Below are 8 films with (110) faces. For each one, UPET 0.3.1 calculations at the PET-OMat-S level give the mean nearest-neighbour distance and surface energy shown.

| crystal | crystal structure | film | mean nearest-neighbour distance (Å) | surface energy (J/m²) |
|---|---|---|---|---|
| TaNb3(110) | Fm-3m | 11.6 Å | 2.7926 | 2.04 |
| Co2NiGe(110) | Heusler | 5.9 Å | 2.4164 | 1.69 |
| AlCuTe2(110) | I-42d | 6.5 Å | 2.5771 | 0.28 |
| LaSb2(110) | Cmce | 4.4 Å | 3.0160 | 0.41 |
| Al4CoRh2Ru(110) | P4mm | 10.4 Å | 2.5191 | 1.97 |
| MnNiSb(110) | half-Heusler | 4.1 Å | 2.4413 | 1.18 |
| SnS(110) | Pnma | 5.7 Å | 2.5103 | 0.39 |
| BeAlB(110) | half-Heusler | 8.7 Å | 2.1102 | 1.93 |

The surface energy is highest for TaNb3(110), at 2.04 J/m², and lowest for AlCuTe2(110), at 0.28 J/m². If you sort by mean nearest-neighbour distance, the surface energies come out with no clear pattern. Compare Al4CoRh2Ru(110) with SnS(110). Their mean nearest-neighbour distances almost match, at 2.5191 Å and 2.5103 Å, while their surface energies differ clearly, at 1.97 J/m² and 0.39 J/m².